# Table of electron mean free path at 300 K, phonon-limited resistivity at 300 K and lattice parameter a for crystals of space group P-4m2

For 12 crystals of space group P-4m2, the electron mean free path at 300 K, phonon-limited resistivity at 300 K and lattice parameter a were calculated with PBEsol using the unnamed plane-wave code. The results are given in the table below.

| crystal | electron mean free path at 300 K (nm) | resistivity from phonons at 300 K (μΩ cm) | a (Å) |
|---|---|---|---|
| TiW7 | 5 | 33 | 5.042 |
| Zr2PdSb3 | 6 | 39 | 3.914 |
| In2Au2SnSb | 7 | 20 | 4.685 |
| Ti2Al2Cu2PtIr | 2 | 86 | 4.288 |
| VAl2Mo5 | 9 | 26 | 4.914 |
| Zr2CuSb3 | 5 | 43 | 3.876 |
| TiAl2W5 | 4 | 66 | 4.984 |
| W7Mo | 11 | 14 | 5.034 |
| Al2WMo5 | 7 | 21 | 4.916 |
| In2Cu2SnSb | 12 | 10 | 4.505 |
| ZrTaC2 | 9 | 18 | 3.462 |
| TaNbC2 | 6 | 21 | 3.390 |

Of the crystals in the table, Ti2Al2Cu2PtIr had the highest phonon-limited resistivity at 300 K (86 μΩ cm) and In2Cu2SnSb the lowest phonon-limited resistivity at 300 K (10 μΩ cm). A tendency was seen for the phonon-limited resistivity at 300 K to be lower in crystals with a longer electron mean free path at 300 K.

An exception was VAl2Mo5, whose electron mean free path at 300 K of 9 nm exceeded the 7 nm of In2Au2SnSb, while its phonon-limited resistivity at 300 K of 26 μΩ cm was higher than the 20 μΩ cm of In2Au2SnSb. The mean phonon-limited resistivity at 300 K was 62 μΩ cm among the 3 crystals that contain titanium and 24 μΩ cm among those that did not. These results do not indicate whether every crystal can be made. Some of the structures exist only as theoretical proposals.